**Maximum shift of a host atom, defect formation energy, outward shift of the neighbours and density of states near the Fermi level of point defects in crystals that contain sulfur**

For 13 point defects in crystals that contain sulfur, the maximum shift of a host atom, defect formation energy, outward shift of the neighbours and density of states near the Fermi level were calculated with PBEsol using the unnamed code, and the results are given below.

```
crystal    crystal structure                                                      defect  max. shift of a host atom (Å)  defect formation energy (eV)  mean outward shift of neighbours (Å)  DOS within 0.4 eV of the Fermi level (states/eV per atom)
GdS                rock salt                                Gd vacancy, cell of 31 atoms                           0.01                           2.3                                 -0.01                                                      0.854
NdS                rock salt                                Nd vacancy, cell of 31 atoms                           0.02                          -1.1                                  0.01                                                      2.990
TaWMoS6                    –  S vacancy (next to 1 Mo and 2 Ta), sheet, cell of 26 atoms                           0.08                           3.1                                 -0.02                                                      0.406
Nb3CrS6               P6_322                  Nb vacancy (site 1 of 2), cell of 39 atoms                           0.11                           4.4                                 -0.02                                                      0.274
NbW2S6                     –      S-on-W antisite (site 1 of 2), sheet, cell of 27 atoms                           0.11                           4.8                                  0.08                                                      0.425
Y2CS                    R-3m                           C-on-S antisite, cell of 28 atoms                           0.13                           6.2                                 -0.13                                                      0.482
Nb3S4                 P6_3/m                                Nb vacancy, cell of 27 atoms                           0.15                          -0.4                                 -0.04                                                      0.436
CrCoS2Br2                  –     Br-on-S antisite (site 2 of 2), sheet, cell of 36 atoms                           0.20                           0.8                                  0.08                                                      0.319
Sn4S5                   I4/m                                Sn vacancy, cell of 35 atoms                           0.23                           0.1                                  0.11                                                      0.375
Co5NiS8                F-43m  Ni-on-S antisite (next to 3 Co and 1 Ni), cell of 28 atoms                           0.23                           3.5                                  0.13                                                      0.771
NbWSe2S2                   –  Se vacancy (next to 2 Nb and 1 W), sheet, cell of 35 atoms                           0.29                           2.5                                  0.14                                                      0.422
TaAgS3                  Cmcm                                Ta vacancy, cell of 29 atoms                           0.48                           5.7                                  0.11                                                      0.323
Cu3AsS4                P-43m                                 S vacancy, cell of 31 atoms                           0.62                           1.0                                  0.41                                                      0.363
```

In general, a larger maximum shift of a host atom goes with a larger outward shift of the neighbours in this table, although the relation does not hold for every pair. An exception to this tendency is the C-on-S antisite in Y2CS: its maximum shift of a host atom is larger than that of the Gd vacancy in GdS (0.13 Å against 0.01 Å), yet its outward shift of the neighbours is smaller (-0.13 Å against -0.01 Å). Among the listed crystals, the outward shift of the neighbours of the S vacancy in Cu3AsS4 is largest and that of the C-on-S antisite in Y2CS is smallest, with 0.41 Å and -0.13 Å respectively.